**Work function and density of states near the Fermi level of films with (100) faces**

The work function and density of states near the Fermi level of 11 films with (100) faces were calculated with PBE. The program was CP2K. The results are in the table. The structures used here come from an earlier relaxation with PBEsol.

| crystal | crystal structure | film | work function (eV) | DOS within 0.2 eV of the Fermi level (states/eV per atom) |
|---|---|---|---|---|
| ZrHfC2(100) | P4/nmm | 8.2 Å | 3.662 | 0.421 |
| Ir6Ru(100) | C2/m | 12.7 Å | 5.079 | 1.140 |
| Ni2Cu5(100) | C2/m | 12.3 Å | 4.635 | 0.608 |
| CaNi2P2(100) | I4/mmm | 5.8 Å | 3.935 | 0.469 |
| YGa3Pt(100) | I-4m2 | 6.1 Å | 3.966 | 0.502 |
| Ni2SiGe(100) | – | 9 Å, Ge at the surface | 4.667 | 0.379 |
| In2Ni3Au(100) | I4mm | 7.8 Å | 4.455 | 0.734 |
| TiRuMo2N2(100) | Imm2 | 4.2 Å | 3.860 | 0.873 |
| Ba3Al2Si2(100) | Immm | 4.3 Å | 2.399 | 1.046 |
| K2Au3(100) | Immm | 7.3 Å | 3.172 | 0.351 |
| ZrHf4C5(100) | C2/m | 18.9 Å | 3.902 | 0.329 |

There is no clear connection between the density of states near the Fermi level and the work function in these data. Of all the crystals, Ir6Ru(100) has the highest density of states near the Fermi level. It is 1.140 states/eV per atom. At the other end stands ZrHf4C5(100), with 0.329 states/eV per atom.